### Distance to the site's neighbours and change in volume per atom calculated for point defects in crystals that contain tantalum

The values in the table were obtained from PBEsol calculations in VASP 6.6.1 and cover the distance to the site's neighbours and change in volume per atom of 21 point defects in crystals that contain tantalum.

```
crystal      crystal structure                      defect  mean distance to neighbours (Å)  change in volume (%)
TaPt3                     Pmmn                    8.33% Zn                            2.774                 −0.40
ScTa2AlO8                 Imm2   W-doped, cell of 36 atoms                            1.985                 −0.37
TaAl3                   I4/mmm                    2.08% Zn                            2.802                 −0.04
TaVN2                      P-6                    16.7% Sb                            2.357                  3.21
TaNbCr4                  F-43m  Hf-doped, cell of 24 atoms                            2.894                  0.77
Ta2NbVO10                   Pm                       10% N                            1.864                  0.11
TaCo2                 P6_3/mmc                    4.17% Fe                            2.337                  0.11
TaNb3Sb2As2               Pmm2                     8.33% W                            2.710                 −0.51
TaNbC2                    R-3m   P-doped, cell of 28 atoms                            2.416                  3.23
TaCo6Mo                 P4/mmm  Sc-doped, cell of 32 atoms                            2.566                  0.23
TaNbN2                   P-6m2                       25% V                            2.147                 −2.28
TiTa3Si8                  C222                    6.25% As                            2.707                  0.89
BaTa2O6                   Pbam                    8.33% Cl                            2.556                  8.14
TaFeB                    P-62m   O-doped, cell of 27 atoms                            2.119                  0.54
LaTaO4                  Cmc2_1  Nb-doped, cell of 24 atoms                            1.985                 −0.19
ScTaC2                    Pmmn                       25% B                            2.304                  2.73
TaCrAlC                  P-3m1                    12.5% Ti                            2.090                 −0.46
TaWMo2                 Heusler  Fe-doped, cell of 32 atoms                            2.714                 −0.88
Ta2O5                     Cmmm                       20% N                            1.975                  1.59
TaRuSb            half-Heusler  Mo-doped, cell of 24 atoms                            2.629                 −0.41
YTaSi2                  Pmc2_1                    12.5% Hf                            2.803                  0.85
```

Of the crystals in the table, Hf-doped TaNbCr4 had the largest distance to the site's neighbours, at 2.894 Å, and Ta2NbVO10 with 10% N the smallest distance to the site's neighbours, at 1.864 Å. Within this set, knowing the change in volume per atom of a crystal said little about its distance to the site's neighbours. We compared the 5 crystals that contain oxygen with the rest: their mean distance to the site's neighbours was 2.073 Å, compared with 2.523 Å for the others.